This table collects calculated maximum zone-centre phonon frequency without LO shift and lattice parameter a for 9 crystals with the hcp structure. The method throughout is vdW-DF-cx, and the program is SIESTA.

| crystal | max. phonon at Γ, no LO shift (cm⁻¹) | a (Å) |
|---|---|---|
| Cu | 281 | 2.5318 |
| Mg | 264 | 3.1926 |
| Os | 220 | 2.7360 |
| Ti | 193 | 2.9104 |
| Ag | 185 | 2.8946 |
| Au | 161 | 2.9076 |
| In | 111 | 3.3573 |
| Cd | 97 | 2.9505 |
| Tl | 86 | 3.5234 |

Of the crystals listed, Tl has the largest lattice parameter a, at 3.5234 Å, and Cu has the smallest lattice parameter a, at 2.5318 Å. Broadly, the maximum zone-centre phonon frequency without LO shift moves against the lattice parameter a: a larger lattice parameter a mostly goes with a lower maximum zone-centre phonon frequency without LO shift. One exception is Mg. Its lattice parameter a is larger than that of Ag (3.1926 Å against 2.8946 Å), yet its maximum zone-centre phonon frequency without LO shift is higher (264 cm⁻¹ against 185 cm⁻¹).